# Debye temperature, longitudinal speed of sound, volume per atom and formation energy of crystals of space group Fm-3m that contain molybdenum

The table lists the Debye temperature, longitudinal speed of sound, volume per atom and formation energy of 6 crystals of space group Fm-3m that contain molybdenum, calculated with PBE in VASP 6.6.1.

| crystal | elastic Debye temperature (K) | longitudinal speed of sound (km/s) | volume per atom (Å³) | formation energy (eV/atom) |
|---|---|---|---|---|
| Cr3Mo | 533.4 | 7.0 | 12.658 | 0.0699 |
| CrMo3 | 474.9 | 6.6 | 14.817 | 0.0550 |
| AlMo3 | 370.6 | 6.0 | 15.512 | 0.0015 |
| Ta3Mo | 265.9 | 4.4 | 17.544 | -0.0600 |
| NbMo3 | 431.2 | 6.2 | 16.281 | -0.0888 |
| TaMo3 | 393.8 | 5.7 | 16.314 | -0.1140 |

The longitudinal speed of sound ranges from 4.4 km/s for Ta3Mo to 7.0 km/s for Cr3Mo. Longitudinal speed of sound and volume per atom tend to move in opposite directions, a higher longitudinal speed of sound mostly paired with a smaller volume per atom. Exceptions exist. For NbMo3, the longitudinal speed of sound is 6.2 km/s and the volume per atom 16.281 Å³, for AlMo3 they are 6.0 km/s and 15.512 Å³, so the longitudinal speed of sound of NbMo3 is higher while its volume per atom is larger. With PBE, calculated volumes usually exceed measured ones slightly, so densities come out slightly low.